# Crystals that contain hafnium: mean nearest-neighbour distance and band gap

The table below gives mean nearest-neighbour distance and band gap for 7 crystals that contain hafnium, all calculated with rev-vdW-DF2 using CP2K.

| crystal | structure | mean nearest-neighbour distance (Å) | band gap (eV) |
|---|---|---|---|
| ScHfCu2 | P4/mmm | 2.794 | 0.000 |
| Hf2TaSi2Ge4 | C222 | 2.684 | 0.000 |
| HfSn2S6 | C2/m | 2.585 | 0.261 |
| HfPtSe3S | P3m1 | 2.565 | 0.292 |
| HfTiSe2S2 | P3m1 | 2.533 | 0.000 |
| HfO2 | Pca2_1 | 2.049 | 4.415 |
| HfSiO4 | Cmmm | 1.853 | 2.017 |

Averaged over the 3 crystals that contain sulfur, the band gap is 0.184 eV, against 1.608 eV for the rest. Where the mean nearest-neighbour distance is larger, the band gap is usually smaller. One exception is HfSn2S6: its mean nearest-neighbour distance is larger than that of HfTiSe2S2 (2.585 Å against 2.533 Å), yet its band gap is larger (0.261 eV against 0.000 eV).